## Crystals of space group Pm-3m: shear modulus, volume per atom and transverse speed of sound

Below are the shear modulus, volume per atom and transverse speed of sound of 6 crystals of space group Pm-3m. All values were calculated with LDA using the unnamed plane-wave code.

| crystal | shear modulus (GPa) | volume per atom (Å³) | transverse speed of sound (km/s) |
|---|---|---|---|
| HfTi3N4 | 200.65 | 9.694 | 4.98 |
| V4N3O | 131.51 | 8.316 | 4.49 |
| Hf3TiN4 | 185.17 | 10.724 | 3.87 |
| Ti4Fe8Sn3C | 89.36 | 11.992 | 3.20 |
| MnZn3S4 | 52.42 | 15.216 | 3.18 |
| Mn3ZnS4 | 50.52 | 14.435 | 3.13 |

- Where the shear modulus is higher, the transverse speed of sound tends to be higher too.
- Not every pair follows this. For Hf3TiN4, the shear modulus is higher than for V4N3O (185.17 GPa against 131.51 GPa), but the transverse speed of sound is lower (3.87 km/s against 4.49 km/s).
- Shear modulus ranges from 50.52 GPa for Mn3ZnS4 to 200.65 GPa for HfTi3N4.